## Crystals with the rock-salt structure, calculated band gaps

The table lists 7 crystals with the rock-salt structure with their band gaps, calculated with LDA in GPAW 26.7.0. The calculations used structures previously relaxed with r2SCAN. Values of mean atomic mass follow directly from the chemical formula.

<table>
<tr><th>crystal</th><th>band gap (eV)</th><th>mean atomic mass (u)</th></tr>
<tr><td>InAs</td><td>0.000</td><td>94.87</td></tr>
<tr><td>NaCl</td><td>4.810</td><td>29.22</td></tr>
<tr><td>LiCl</td><td>6.072</td><td>21.20</td></tr>
<tr><td>PtSb</td><td>0.000</td><td>158.42</td></tr>
<tr><td>RbBr</td><td>3.879</td><td>82.69</td></tr>
<tr><td>InSb</td><td>0.000</td><td>118.29</td></tr>
<tr><td>KCl</td><td>4.616</td><td>37.27</td></tr>
</table>

In the series LiCl 6.072 eV, NaCl 4.810 eV, KCl 4.616 eV, one element is replaced by the next one down its group, and the band gap falls at each step. A tendency is seen for the band gap to be smaller in crystals whose mean atomic mass is higher. Split by whether they contain chlorine, the crystals give mean band gaps of 5.166 eV (3 crystals) and 0.970 eV (the rest).